This table gives calculated band gap and maximum zone-centre phonon frequency without LO shift for 6 crystals that contain yttrium. All values come from AM05 calculations that we run in Quantum ESPRESSO.

\begin{tabular}{lrrr}
\hline
crystal & structure & band gap (eV) & max. phonon at Γ, no LO shift (cm⁻¹) \\
\hline
YH2 & fluorite & 0.00 & 1110 \\
LuYO3 & P3m1 & 4.39 & 515 \\
LiYRhSb & F-43m & 0.85 & 349 \\
Cs2LiYCl6 & Fm-3m & 4.95 & 272 \\
YMg & CsCl type & 0.00 & 229 \\
YInAu2 & Heusler & 0.00 & 152 \\
\hline
\end{tabular}

For this set of crystals, knowing the maximum zone-centre phonon frequency without LO shift tells us little about the band gap.

Band gaps calculated with AM05 are usually smaller than measured ones.